The minimum direct gaps given below for 8 crystals that contain germanium were obtained from LDA+U calculations performed with SIESTA. The crystal structures had previously been relaxed with PBE. The mean atomic mass requires no calculation, being determined by the composition of each crystal.

| crystal | structure | mean atomic mass (u) | minimum direct gap (eV) |
|---|---|---|---|
| HfTi2GeO8 | P2/m | 40 | 1.764 |
| GeO2 | P3_221 | 35 | 3.064 |
| Ge2N2O | Cmc2_1 | 38 | 2.718 |
| Si2GeO6 | C2 | 25 | 4.340 |
| HfSi2GeO8 | P2/m | 36 | 1.616 |
| SiGeO4 | F-43m | 27 | 3.859 |
| HfGeSn2O8 | P2/m | 51 | 0.934 |
| Zr2HfGeO8 | P2/m | 47 | 1.930 |

Across the table, the minimum direct gap is largest for Si2GeO6 (4.340 eV) and smallest for HfGeSn2O8 (0.934 eV). In most cases, a crystal whose minimum direct gap is larger has a mean atomic mass that is lower. The trend does not hold for Zr2HfGeO8 and HfSi2GeO8. The minimum direct gap is larger for Zr2HfGeO8 (1.930 eV) than for HfSi2GeO8 (1.616 eV), but the mean atomic mass of Zr2HfGeO8, 47 u, is higher than the 36 u of HfSi2GeO8. Averaged over the 4 crystals that contain hafnium, the minimum direct gap is 1.561 eV. For the other crystals the average is 3.495 eV.